Crystals that contain titanium: volumes per atom

This table gives calculated volumes per atom for 15 crystals that contain titanium. The method is EAM, and the calculations were done in LAMMPS 22 Jul 2025. The mean atomic mass comes from the formula alone, not from the calculations.

```
crystal          volume per atom (Å³)  mean atomic mass (u)
TiAlCu (Imma)                   15.21                    46
TiMo7 (C2/m)                    15.82                    90
TiMo5 (P4/mmm)                  15.84                    88
TiW6 (C2/m)                     16.13                   164
TiTa3Mo4 (Cmm2)                 16.62                   122
TiTaWMo (Pmmn)                  16.75                   127
TiAl3 (Pmm2)                    16.76                    32
TiAl4 (C2/m)                    17.00                    31
TiAl3 (P4/mmm)                  17.03                    32
TiAg3 (Imm2)                    17.38                    93
TiAu (P-3m1)                    17.56                   122
TiTa (P-3m1)                    17.77                   114
ZrTi2 (P-6m2)                   19.70                    62
ZrTi (WC type)                  20.41                    70
ZrTi (P-6m2)                    20.63                    70
```

The volume per atom is largest for ZrTi (P-6m2), at 20.63 Å³, and smallest for TiAlCu, at 15.21 Å³. Knowing the volume per atom of a crystal here says little about its mean atomic mass. Crystals that contain zirconium, 3 in all, average 20.25 Å³ in volume per atom, against 16.66 Å³ for the rest. The volume per atom alone does not settle the mean atomic mass. TiTa3Mo4 and TiAl3 (Pmm2) are close in volume per atom (16.62 Å³, 16.76 Å³) yet differ clearly in mean atomic mass (122 u, 32 u).